The mean nearest-neighbour distance, minimum direct gap and density below were calculated for 9 crystals of space group I-4m2 with PBE, using Quantum ESPRESSO.

| crystal | mean nearest-neighbour distance (Å) | minimum direct gap (eV) | density (g/cm³) |
|---|---|---|---|
| Zn4BeS5 | 2.2917 | 2.41 | 3.785 |
| ScVSi2O8 | 1.7026 | 1.09 | 3.813 |
| B3AsN2 | 1.7117 | 1.01 | 4.519 |
| ZrHfS4 | 2.5402 | 1.06 | 4.534 |
| Zn4BeSe5 | 2.4183 | 1.50 | 4.980 |
| Zn5TeSe4 | 2.5077 | 0.91 | 5.191 |
| Sc2AlInN4 | 2.1449 | 1.60 | 5.310 |
| Zn4BeTe5 | 2.6172 | 1.44 | 5.376 |
| NbBiO4 | 2.0517 | 1.98 | 6.294 |

The minimum direct gap does not follow the mean nearest-neighbour distance in any clear way. Averaged over the 3 crystals that contain beryllium, the minimum direct gap is 1.78 eV. Over the remaining crystals it is 1.28 eV. Of all entries, Zn4BeS5 has the largest minimum direct gap (2.41 eV) and Zn5TeSe4 the smallest (0.91 eV). Calculated with PBE, volumes are usually a little larger than measured. Densities are correspondingly a little too low.